Calculated maximum shift of a host atom, defect formation energy and density of states near the Fermi level of point defects in crystals that contain niobium

The table below lists maximum shift of a host atom, defect formation energy and density of states near the Fermi level for 12 point defects in crystals that contain niobium, all calculated with PBE in the unnamed plane-wave code.

\begin{tabular}{lrrrrr}
\hline
crystal & crystal structure & defect & max. shift of a host atom (Å) & defect formation energy (eV) & DOS within 0.4 eV of the Fermi level (states/eV per atom) \\
\hline
TiNbMo2 & C2/m & Mo vacancy, cell of 31 atoms & 0.13 & 3.17 & 1.10 \\
NbMo & Cmmm & Nb vacancy, cell of 31 atoms & 0.10 & 3.38 & 0.78 \\
TaNb2VC3 & R3m & Nb vacancy (3-fold site), cell of 27 atoms & 0.14 & 3.89 & 0.48 \\
Nb2Se3 & P2\_1/m & Se interstitial, cell of 31 atoms & 1.01 & 3.08 & 0.44 \\
TaNb3AsP3 & Pmm2 & Nb vacancy (next to 4 As and 2 P), cell of 31 atoms & 0.08 & 3.62 & 0.43 \\
TaNb2P3 & P-6m2 & P vacancy (next to 3 Nb and 3 Ta), cell of 23 atoms & 0.05 & 4.20 & 0.41 \\
HfNbN2 & Pmma & Nb vacancy, cell of 31 atoms & 0.13 & 1.50 & 0.39 \\
TaNbMoSi6 & P2 & Nb vacancy, cell of 35 atoms & 0.17 & 3.35 & 0.31 \\
Nb5C2N3 & Cm & C interstitial, cell of 31 atoms & 0.15 & 1.93 & 0.29 \\
Ta2Nb3N5 & P-6m2 & N vacancy (site 3 of 3), cell of 39 atoms & 0.02 & 4.35 & 0.22 \\
NbN & WC type & N interstitial, −0.5\% biaxial strain in the (0001) plane, cell of 37 atoms & 0.63 & 6.41 & 0.16 \\
Ba2ZrNbO6 & P4/mmm & Ba vacancy, cell of 29 atoms & 0.14 & 2.56 & 0.09 \\
\hline
\end{tabular}

No clear relation between density of states near the Fermi level and maximum shift of a host atom appears in this table.

All defects here are neutral. Their energies refer to atoms exchanged with the pure elements.